Please find below the volume per atom and density of 9 elemental crystals, which I calculated with PBE in VASP.

| crystal | volume per atom (Å³) | density (g/cm³) |
|---|---|---|
| Si (Fm-3m) | 16.6 | 2.81 |
| Rb (P-3m1) | 92.0 | 1.54 |
| As (I4_132) | 43.0 | 2.90 |
| Si (P2_12_12) | 18.1 | 2.58 |
| Br (Cmmm) | 39.5 | 3.36 |
| Au (Pm-3m) | 20.7 | 15.77 |
| I (P1) | 71.0 | 2.97 |
| Mg (Cmce) | 24.4 | 1.66 |
| B (P2_1/c) | 6.4 | 2.81 |

As far as this table shows, the density gives no clear indication of the volume per atom. Density is the mean atomic mass divided by the volume per atom. With the mass in u and the volume in Å³, multiplying by 1.6605 gives the density in g/cm³. The volume per atom is largest for Rb and smallest for B, at 92.0 Å³ and 6.4 Å³.